Below are the volume per atom, density, Debye temperature and shear modulus of 16 crystals that contain tungsten. They come from MACE-MPA-0 calculations in MACE.

| crystal | structure | volume per atom (Å³) | density (g/cm³) | elastic Debye temperature (K) | shear modulus (GPa) |
|---|---|---|---|---|---|
| TaPtIrW | Pmm2 | 15.691 | 19.9 | 320.4 | 114.9 |
| FeNiW4B4 | C2/m | 10.432 | 14.2 | 557.5 | 191.8 |
| YTaW3Mo | R3m | 18.577 | 13.7 | 278.1 | 66.1 |
| Pt2W3Si4 | C2/m | 14.401 | 13.5 | 335.3 | 80.1 |
| Ta2WMoC4 | Pmm2 | 10.830 | 13.2 | 503.2 | 147.3 |
| CrWN | P4/nmm | 10.928 | 12.7 | 363.2 | 73.2 |
| CrW3Mo2N6 | C2/m | 9.761 | 12.5 | 605.5 | 188.9 |
| TiTaWN3 | P-62c | 10.463 | 12.0 | 393.6 | 78.8 |
| NbCrW2C4 | Pmm2 | 10.215 | 11.4 | 553.2 | 147.8 |
| TaW2Si4Ge2 | Cm | 14.319 | 10.4 | 525.5 | 155.9 |
| HfW3Se8 | P1 | 20.350 | 9.3 | 247.6 | 38.5 |
| Hf3WO8 | Cmmm | 12.712 | 9.2 | 404.4 | 73.6 |
| Hf2NbWO8 | P1 | 11.709 | 9.0 | 395.3 | 65.1 |
| NbWSi4 | P4/mmm | 14.043 | 7.7 | 620.1 | 157.6 |
| TiWSi4 | F222 | 13.676 | 7.0 | 626.7 | 143.9 |
| CsScWMoO8 | P3m1 | 21.685 | 3.7 | 245.8 | 16.2 |

- FeNiW4B4 has the highest shear modulus, 191.8 GPa. CsScWMoO8 has the lowest shear modulus, 16.2 GPa.
- In most cases, a higher Debye temperature goes with a higher shear modulus.
- Hf2NbWO8 and TaPtIrW go against this trend. The Debye temperature of Hf2NbWO8 is higher (395.3 K against 320.4 K). Yet its shear modulus is lower: 65.1 GPa against 114.9 GPa.
- The 3 crystals that contain oxygen have a mean shear modulus of 51.6 GPa. The others have a mean of 121.9 GPa.